Calculated formation energy, effective electron mass and density for crystals of space group Cmmm that contain nitrogen

The table below lists the formation energy, effective electron mass and density of 11 crystals of space group Cmmm that contain nitrogen, all of which I calculated with r2SCAN in VASP.

```
crystal    formation energy (eV/atom)  electron mass (mₑ)  density (g/cm³)
Sr4MgZnN4                       -0.71                 0.3              4.2
Sc7InN8                         -1.92                 0.3              4.8
Sc5InN6                         -1.81                 0.3              5.0
YSc2GaN4                        -1.57                 0.3              5.4
ScTaN2O                         -2.13                 0.4              5.5
ScAlGa2N4                       -0.99                 0.2              5.8
YSc2InN4                        -1.54                 0.3              5.8
YSc2In2N5                       -1.21                 0.2              6.3
ScInN2                          -1.03                 0.2              6.4
ScAlIn2N4                       -0.75                 0.2              6.5
YAlIn2N4                        -0.73                 0.1              6.9
```

A larger effective electron mass mostly goes with a lower density in this table. Compare ScTaN2O and Sr4MgZnN4. Although the effective electron mass of ScTaN2O (0.4 mₑ) is larger than that of Sr4MgZnN4 (0.3 mₑ), the density of ScTaN2O (5.5 g/cm³) is higher than that of Sr4MgZnN4 (4.2 g/cm³). Of the crystals listed, YAlIn2N4 has the highest density, 6.9 g/cm³, and Sr4MgZnN4 the lowest, 4.2 g/cm³.